Crystals of space group R-3m that contain oxygen: calculated elastic constant C44, maximum zone-centre phonon frequency without LO shift and shear modulus

For 11 crystals of space group R-3m that contain oxygen, the elastic constant C44, maximum zone-centre phonon frequency without LO shift and shear modulus were determined by calculation. The method was MACE-MPA-0+D3(BJ) and the code was MACE. Unlike the other columns, the mean atomic mass is determined by the formula and not by calculation.

\begin{tabular}{lrrrr}
\hline
crystal & C44 (GPa) & max. phonon at Γ, no LO shift (cm⁻¹) & shear modulus (GPa) & mean atomic mass (u) \\
\hline
NaCoO2 & 60.40 & 459 & 62.3 & 28.5 \\
LiInO2 & 40.17 & 489 & 51.6 & 38.4 \\
Mg4Zn3O7 & 74.48 & 576 & 89.3 & 29.0 \\
Mg3Zn2O5 & 77.89 & 583 & 92.4 & 28.4 \\
ZrHf3O8 & 181.01 & 661 & 107.4 & 62.9 \\
Si4BiSb3O14 & 82.41 & 701 & 84.5 & 41.4 \\
Al2AsCNO & 71.26 & 733 & 69.2 & 28.5 \\
LuAl2CNO & 121.70 & 743 & 120.8 & 45.2 \\
AlGaCu2O4 & 33.29 & 747 & 65.4 & 36.0 \\
Cs2ZnS2O6 & 15.65 & 848 & 17.0 & 44.7 \\
Cs2MgS2O6 & 19.22 & 854 & 23.0 & 40.9 \\
\hline
\end{tabular}

A higher elastic constant C44 is, for the most part, accompanied by a higher shear modulus. One exception is NaCoO2 relative to AlGaCu2O4. The elastic constant C44 is 60.40 GPa for NaCoO2 and 33.29 GPa for AlGaCu2O4, but the shear modulus of NaCoO2, 62.3 GPa, is lower than the 65.4 GPa of AlGaCu2O4.